# Table of densities of states near the Fermi level for crystals of space group I4/mmm

For 7 crystals of space group I4/mmm, the densities of states near the Fermi level were calculated with PBE using FLEUR MaX-R8.1, and the results are given below. Relaxed structures from PBEsol served as input for the calculations reported here. The mean atomic mass listed in the table follows from the formula of each crystal rather than from the computed results.

| crystal | DOS within 0.2 eV of the Fermi level (states/eV per atom) | mean atomic mass (u) |
|---|---|---|
| LuIr2Si2 | 0.32 | 123.1 |
| LaAu2B2 | 0.31 | 110.9 |
| TaAl2Pt | 0.56 | 107.5 |
| Hf4VC5 | 0.28 | 82.5 |
| Hf2TiN2O | 0.47 | 74.8 |
| HfCo2Si2 | 0.49 | 70.5 |
| CaCu2Si2 | 0.30 | 44.7 |

The highest density of states near the Fermi level in the table is found for TaAl2Pt (0.56 states/eV per atom), the lowest for Hf4VC5 (0.28 states/eV per atom). The mean atomic mass and the density of states near the Fermi level appear to be unrelated for the crystals listed here.